Table of density and mean nearest-neighbour distance for crystals of space group I4/mmm

For 12 crystals of space group I4/mmm, the table gives the density and mean nearest-neighbour distance as calculated with BEEF-vdW in VASP 6.6.1. The mean atomic mass is not computed but derived from the chemical formula.

| crystal | density (g/cm³) | mean nearest-neighbour distance (Å) | mean atomic mass (u) |
|---|---|---|---|
| AuPt3 | 19.64 | 2.86 | 195.55 |
| Ta2Ru | 15.24 | 2.77 | 154.32 |
| Hf2TaC3 | 13.19 | 2.26 | 95.66 |
| CoPtMo2 | 12.92 | 2.67 | 111.48 |
| WGe2 | 11.77 | 2.71 | 109.70 |
| ZrHf2C3 | 10.53 | 2.32 | 80.71 |
| WSi2 | 9.76 | 2.61 | 80.00 |
| Nb2Ru | 9.46 | 2.78 | 95.63 |
| Bi2SeO2 | 9.00 | 2.55 | 105.79 |
| Ti3Ru4 | 8.75 | 2.59 | 78.27 |
| Al4Co2RhRu | 7.04 | 2.53 | 53.72 |
| Ba2NbO4 | 6.19 | 2.25 | 61.65 |

The mean nearest-neighbour distance is largest for AuPt3 (2.86 Å) and smallest for Ba2NbO4 (2.25 Å). As a tendency, a larger mean nearest-neighbour distance is found together with a higher mean atomic mass. Hf2TaC3 runs against this tendency: its mean atomic mass is higher than that of Ti3Ru4 (95.66 u vs. 78.27 u), but its mean nearest-neighbour distance is smaller (2.26 Å vs. 2.59 Å). CoPtMo2 and Nb2Ru also run counter to the trend, with mean atomic mass values of 111.48 u and 95.63 u but mean nearest-neighbour distance values of 2.67 Å and 2.78 Å, respectively, i.e., a higher mean atomic mass but a smaller mean nearest-neighbour distance for CoPtMo2.